# How crystals of three elements compare in mean nearest-neighbour distance, Drude plasma energy and Fermi velocity

For 10 crystals of three elements, we calculated the mean nearest-neighbour distance, Drude plasma energy and Fermi velocity with PBE, using Quantum ESPRESSO, and gathered the results in the table.

```
crystal,structure,mean nearest-neighbour distance (Å),Drude plasma energy (eV),mean Fermi velocity (×10⁵ m/s)
AlMoN2,P3m1,1.921,3.503,2.29
HfMoSi,half-Heusler,2.665,2.682,2.42
Hf2AlCu,P3m1,2.753,3.425,3.23
Al2NiRu,Heusler,2.555,4.813,4.39
TaNbN,P3m1,2.172,5.842,6.23
CaCuSe2,P4/mmm,2.608,4.476,6.75
LiPd2Ge,Heusler,2.633,6.802,7.00
Al2AsP,R-3m,2.569,5.451,7.14
Hf2CN,R-3m,2.294,6.767,8.95
LiMg2Zn,Heusler,2.871,6.760,10.90
```

Of all the crystals here, LiPd2Ge has the highest Drude plasma energy (6.802 eV) and HfMoSi the lowest (2.682 eV). A higher Fermi velocity mostly comes with a higher Drude plasma energy. LiMg2Zn and LiPd2Ge go against this trend. LiMg2Zn has the higher Fermi velocity (10.90 ×10⁵ m/s against 7.00 ×10⁵ m/s), yet its Drude plasma energy is lower, at 6.760 eV against 6.802 eV.